**Calculated band gap, shear modulus and longitudinal speed of sound of crystals of space group I-4**

Each row gives one of 8 crystals of space group I-4. The columns hold the band gap, shear modulus and longitudinal speed of sound, as calculated with PBE in VASP 6.6.1.

```
crystal    band gap (eV)  shear modulus (GPa)  longitudinal speed of sound (km/s)
Si9Ge                0.6                   61                                 8.0
Si9Sn                0.6                   56                                 7.4
Si9C                 0.8                   73                                 9.1
Zn2SiGeP4            1.2                   51                                 6.3
LiPbBO4              1.3                   34                                 4.6
Al2CuAgS4            1.6                   27                                 5.4
AlGa4P5              1.7                   50                                 6.3
Li2AlBS4             3.1                   29                                 6.6
```

Crystals with a higher shear modulus mostly have a smaller band gap. The tendency has exceptions. Si9C and Si9Sn do not fit the tendency. The shear modulus is 73 GPa for Si9C and 56 GPa for Si9Sn. The band gap is 0.8 eV for Si9C and 0.6 eV for Si9Sn, so the band gap of Si9C is larger. Split the table into the 3 crystals that contain aluminium and the rest. The mean band gap is 2.1 eV for the first group and 0.9 eV for the second.